## Crystals with the rutile structure that contain oxygen compared by lattice parameters a

The lattice parameters a of 8 crystals with the rutile structure that contain oxygen were calculated with UPET 0.3.1 at the PET-OMAD-S level and are collected in the table. The mean atomic mass follows from the formula alone and needs no calculation.

```
crystal  mean atomic mass (u)  a (Å)
Li2O                     9.96   4.29
Na2O                    20.66   5.25
K2O                     31.40   6.02
RuO2                    44.36   4.46
RhO2                    44.97   4.47
WO2                     71.95   4.96
PtO2                    75.69   4.50
PbO2                    79.73   5.01
```

The lattice parameter a ranges from 4.29 Å for Li2O to 6.02 Å for K2O. Across these crystals, the mean atomic mass shows no clear trend with the lattice parameter a. The lattice parameter a hardly separates RuO2 (4.46 Å) from PtO2 (4.50 Å), yet their mean atomic masses are 44.36 u and 75.69 u. The lattice parameter a increases step by step along Li2O 4.29 Å, Na2O 5.25 Å, K2O 6.02 Å, in which only one element changes down its group.